## Crystals of four elements: volume per atom, maximum atomic spin moment and density

Here I have collected volume per atom, maximum atomic spin moment and density for 9 crystals of four elements. All values were calculated with optB86b-vdW, using VASP.

```
crystal      structure  volume per atom (Å³)  max. spin moment of an atom (μB)  density (g/cm³)
KVCu3S4          P-43m                 21.20                             0.928              3.6
NaTiBrN            R3m                 16.06                             0.806              4.3
Ba2RuSnO6        Fm-3m                 13.75                             1.421              7.1
MnNiPdPt          Pmmm                 13.55                             3.552             12.7
CoNiPdPt          Pmmm                 13.05                             1.873             13.3
Ba2TiRuO6        Fm-3m                 12.89                             1.352              6.7
Fe3CoNi5Pt3       Pmm2                 12.19                             2.928             12.5
Mn3GaCo3Ge        P4mm                 11.67                             2.265              8.6
Mn3GaCo3Si        P4mm                 11.24                             2.050              8.1
```

In most pairs of crystals, the one with the higher density also has the larger maximum atomic spin moment. For CoNiPdPt and Fe3CoNi5Pt3 the order is different: CoNiPdPt has the higher density (13.3 g/cm³ versus 12.5 g/cm³), while its maximum atomic spin moment (1.873 μB) is smaller than that of Fe3CoNi5Pt3 (2.928 μB). The largest maximum atomic spin moment in the table belongs to MnNiPdPt (3.552 μB), the smallest to NaTiBrN (0.806 μB). The mean maximum atomic spin moment is 2.784 μB for the 3 crystals that contain platinum and 1.470 μB for the rest.